### Calculated maximum atomic spin moments of crystals of space group C2/m

To get a feel for how such data can be read, we start from a table of 7 crystals of space group C2/m. Their maximum atomic spin moments were calculated with MS2 in VASP. It is important to know that the atomic positions and cell shapes came from an earlier relaxation with PBE. The mean atomic mass is listed only for comparison, since it can be found from the formula without any calculation.

```
crystal     max. spin moment of an atom (μB)  mean atomic mass (u)
Sr2ZrRuO6                                1.4                 46.35
Na2RuO3                                  1.5                 32.51
Sc2FeCoRh2                               2.5                 68.42
ZrRuPb2O6                                1.4                 70.27
TaNbV2O8                                 1.8                 41.98
Na2IrO3                                  0.6                 47.70
Ti2TaNbO8                                0.6                 41.47
```

Knowing the maximum atomic spin moment of a crystal in this table does not tell us much about its mean atomic mass, since the two show no clear relation here.